Table of volume per atom and net spin moment per atom for crystals of three elements

For 10 crystals of three elements, the volume per atom and net spin moment per atom were calculated with PBEsol, using VASP, and are collected in the following table.

| crystal | structure | volume per atom (Å³) | net moment per atom (μB) |
|---|---|---|---|
| Fe3CoB4 | C222_1 | 7.756 | 0.515 |
| FeNiB2 | I4_1md | 7.762 | 0.194 |
| MnSiN2 | Pna2_1 | 10.398 | 0.000 |
| Mn3PtN | R-3m | 11.001 | 0.000 |
| MgCu4O5 | P6_3mc | 11.275 | 0.011 |
| CeLuO3 | P3m1 | 13.569 | 0.200 |
| CoRu4Mo3 | C2 | 13.971 | 0.102 |
| TiAl10W | P312 | 15.538 | 0.000 |
| ErNiBi | half-Heusler | 21.721 | 0.934 |
| CeAuSb2 | P4/nmm | 23.816 | 0.118 |

When the crystals are compared by net spin moment per atom and by volume per atom, no clear connection between the two is found.